### Survey of crystals of the WC type with respect to lattice parameter c and mean nearest-neighbour distance

This section reports calculated lattice parameter c and mean nearest-neighbour distance for 11 crystals of the WC type. All values were obtained with optB88-vdW as implemented in VASP 6.6.1.

```
crystal  c (Å)  mean nearest-neighbour distance (Å)
TaN      2.903                                2.239
MoP      3.204                                2.470
WP       3.221                                2.476
TaP      3.341                                2.548
NbP      3.345                                2.553
CdS      3.452                                2.783
TiTe     3.656                                2.805
ZrTe     3.899                                2.936
LuTe     3.993                                3.057
FeNi     4.114                                2.505
PdRu     4.443                                2.727
```

The largest mean nearest-neighbour distance in the table belongs to LuTe (3.057 Å), the smallest to TaN (2.239 Å). In general, the mean nearest-neighbour distance is larger where the lattice parameter c is larger, with some exceptions. The tendency does not hold for FeNi and CdS: with 4.114 Å the lattice parameter c of FeNi is larger than the 3.452 Å of CdS, while the mean nearest-neighbour distance of FeNi, 2.505 Å, is smaller than that of CdS, 2.783 Å.